## Nitrogen-doped crystals that contain oxygen, calculated maximum atomic spin moment and gap between filled and empty levels

Calculations with LDA in CP2K 2026.2 gave the maximum atomic spin moment and gap between filled and empty levels of 11 nitrogen-doped crystals that contain oxygen, which are listed here. The calculations used structures previously relaxed with r2SCAN.

```
crystal    crystal structure                     defect  max. spin moment of an atom (μB)  gap between filled and empty levels (eV)
PbO2                    Pa-3  N-doped, cell of 48 atoms                               1.0                                     0.000
K2O             antifluorite  N-doped, cell of 24 atoms                               1.0                                     0.000
GeSnO4                  P2/c  N-doped, cell of 24 atoms                               0.9                                     1.095
ScAl2GaO6               Imm2  N-doped, cell of 40 atoms                               0.8                                     1.077
Rb2MoO4                 C2/m  N-doped, cell of 28 atoms                               0.8                                     0.266
MgV2O6                  Amm2  N-doped, cell of 36 atoms                               0.8                                     0.022
Sc2O3                   C2/m  N-doped, cell of 30 atoms                               0.8                                     0.242
MoO3                  P2_1/c  N-doped, cell of 32 atoms                               0.8                                     0.177
AlInO3                   R32  N-doped, cell of 40 atoms                               0.7                                     0.465
ZrO2                P4_2/nmc  N-doped, cell of 24 atoms                               0.7                                     0.110
MgZnO2                  P3m1  N-doped, cell of 36 atoms                               0.7                                     0.072
```

The maximum atomic spin moment and the gap between filled and empty levels show no clear relation in this table.